The table below lists the band gaps of 17 crystals that contain zinc, which we calculate with PBE in GPAW. Before these calculations, the crystal structures are relaxed with LDA. The mean atomic mass is given by the formula and is not a calculated result.

```
crystal            mean atomic mass (u)  band gap (eV)
Mg3ZnO4 (P3m1)                     25.3            2.2
CsZnBP2O8 (P-1)                    30.7            5.4
MgZn3O4 (P3m1)                     35.6            1.3
Mg2ZnCdO4 (P3m1)                   36.3            1.0
CsZnBAs2O8 (P-1)                   37.5            3.8
Zn2AlGa2InO8 (Pm)                  38.6            1.7
ZnSnO3 (C2/m)                      46.4            0.9
Sr2ZnWO6 (P2_1/c)                  52.0            3.0
ZnCdW2O8 (P2)                      56.1            2.9
Mg3ZnSe4 (P3m1)                    56.8            2.0
ZnAl4Pt (I422)                     61.4            0.0
Zn2Cd2SeS3 (Pmm2)                  66.3            1.3
Zn3GeTe (Pmmm)                     79.3            0.0
Zn2InAgSe4 (Pm)                    83.7            0.0
Zn2PdRu (Pmm2)                     84.6            0.0
ZnCd2Te2Se (Imm2)                 104.1            0.8
ZnAu (R-3m)                       131.2            0.0
```

Where the band gap is larger, the mean atomic mass is mostly lower. Sr2ZnWO6 and MgZn3O4 go against this tendency: Sr2ZnWO6 has the larger band gap (3.0 eV against 1.3 eV), yet its mean atomic mass is higher (52.0 u against 35.6 u). ZnCdW2O8 and Mg2ZnCdO4 form a further exception: ZnCdW2O8 has the larger band gap (2.9 eV against 1.0 eV), yet its mean atomic mass of 56.1 u is higher than the 36.3 u of Mg2ZnCdO4. Splitting the table, we find a mean band gap of 2.5 eV for the 9 crystals that contain oxygen and of 0.5 eV for the rest.